Below are density and effective hole mass for 9 crystals of three elements. The values come from r2SCAN calculations run in VASP 6.6.1.

```
crystal	density (g/cm³)	hole mass (mₑ)
Al2Hg3S6 (R3)	5.21	0.70
Y7InO12 (Pm)	5.68	1.27
ZnP2C (I-42d)	2.41	0.38
AlInO3 (R-3c)	6.35	4.52
CsRbH2 (P4/mmm)	3.04	0.77
Sc3Al2N5 (I4/mmm)	4.15	0.34
NaInTe2 (I4/mcm)	5.14	0.52
Ga5Sb4As (Cm)	5.49	0.06
Cs3RbAu4 (Im-3m)	6.92	0.20
```

6.92 g/cm³ for Cs3RbAu4 is the highest density listed. The lowest is 2.41 g/cm³, for ZnP2C. No clear link between density and effective hole mass appears here.